# Crystals with the rock-salt structure: calculated minimum direct gap and effective electron mass

Here we look at 7 crystals with the rock-salt structure. Their minimum direct gap and effective electron mass, as listed below, are results of calculations with LDA, performed in Elk. These calculations start from crystal structures that had been relaxed with r2SCAN.

```
crystal  minimum direct gap (eV)  electron mass (mₑ)
CsH                        1.957               0.436
CaS                        2.981               0.411
SrS                        2.770               0.409
CaSe                       2.835               0.388
SrSe                       2.648               0.384
MgS                        3.522               0.336
MgSe                       2.303               0.283
```

- Of the crystals in the table, CsH has the largest effective electron mass, 0.436 mₑ, and MgSe has the smallest, 0.283 mₑ.
- For the crystals listed, minimum direct gap and effective electron mass appear to be unrelated.
- As we go down the group in the series MgSe 0.283 mₑ, CaSe 0.388 mₑ, SrSe 0.384 mₑ, the effective electron mass does not follow a steady trend.